**Table of minimum optical phonon frequency, volume per atom, maximum zone-centre phonon frequency without LO shift and formation energy for crystals of four elements**

I calculated the minimum optical phonon frequency, volume per atom, maximum zone-centre phonon frequency without LO shift and formation energy of 13 crystals of four elements with MACE-MPA-0 in MACE, and the table below lists the results.

```
crystal             min. optical phonon at Γ (cm⁻¹)  volume per atom (Å³)  max. phonon at Γ, no LO shift (cm⁻¹)  formation energy (eV/atom)
Pb6TeSe4S (P-6m2)                               -41                 37.70                                189.46                      -0.431
K2MgZrO4 (F-43m)                               -161                 22.92                                837.11                      -2.434
CaHfPb2O6 (P4mm)                                -72                 15.04                                705.15                      -2.229
ZrNbGe2O6 (Amm2)                                 73                 14.53                                647.78                      -2.236
ZrRuPb2O6 (R3m)                                 -96                 13.89                                737.70                      -1.847
NiPd2RuSi4 (Pm)                                  99                 13.85                                350.97                      -0.542
InAg5PO6 (P312)                                  41                 13.23                                634.76                      -0.892
BaRu2PbO6 (Imm2)                                 17                 13.15                                539.41                      -1.463
SrCaCu2O4 (P4/mmm)                               93                 12.84                                523.47                      -1.883
LiNb2AlO6 (Pmm2)                               -145                 12.16                                885.28                      -2.510
HfTi5C2N2 (C2)                                  142                 12.08                                601.22                      -1.125
ZrHf4C2N3 (Imm2)                                 97                 12.07                                545.31                      -1.531
InCuH2O2 (P-4m2)                               -168                 11.51                               3399.20                      -0.628
```

- The volume per atom of Pb6TeSe4S, 37.70 Å³, is the largest volume per atom here, while that of InCuH2O2, 11.51 Å³, is the smallest volume per atom.
- I checked whether the minimum optical phonon frequency tracks the volume per atom, and in this set it does not in any clear way.
- The volume per atom hardly separates LiNb2AlO6 from HfTi5C2N2 (12.16 Å³ against 12.08 Å³), while the minimum optical phonon frequency does: -145 cm⁻¹ against 142 cm⁻¹.

In the phonon table below, a negative frequency stands for an imaginary one. I read any such entry as a sign that the structure is not stable in this form.